The following table covers 11 point defects in crystals that contain niobium. The change in volume per atom, substitution energy and distance to the site's neighbours given there were calculated in UPET 0.3.1 with PET-OMat-S.

```
crystal	crystal structure	defect	change in volume (%)	substitution energy (eV)	mean distance to neighbours (Å)
NbAlWC	P-6m2	B-doped, cell of 32 atoms	0.40	-0.197	2.189
Hf2Nb2CN3	Pm	Ta-doped, cell of 32 atoms	-0.22	-0.076	2.241
Nb3Ir	Pm-3n	Ta-doped, cell of 32 atoms	-0.03	-0.073	3.005
NbIr	P4/mmm	V-doped, cell of 32 atoms	-0.75	0.111	2.777
Nb3Sn	Pm-3n	Ga-doped, cell of 32 atoms	-0.89	0.112	2.913
TiNbS4	Cmmm	N-doped, cell of 24 atoms	-1.78	0.713	2.014
ScNb3Re2	Imm2	Mg-doped, cell of 36 atoms	-0.26	1.269	3.188
Nb3Pt	Pm-3n	Ni-doped, cell of 32 atoms	-0.69	1.491	2.877
Ti2Nb2CN3	Pmmm	V-doped, cell of 32 atoms	-0.29	1.638	2.182
TaNbC2	R-3m	Cr-doped, cell of 28 atoms	-1.16	1.705	2.205
TaNb3N4	P-6m2	S-doped, cell of 32 atoms	2.64	2.461	2.366
```

Of the crystals in the table, Mg-doped ScNb3Re2 has the largest distance to the site's neighbours, at 3.188 Å, and N-doped TiNbS4 has the smallest distance to the site's neighbours, at 2.014 Å. In this table, the change in volume per atom and the distance to the site's neighbours do not appear to be related in any clear way. For clarity, the defects carry no charge, and the energies assume that atoms are exchanged with the pure elements.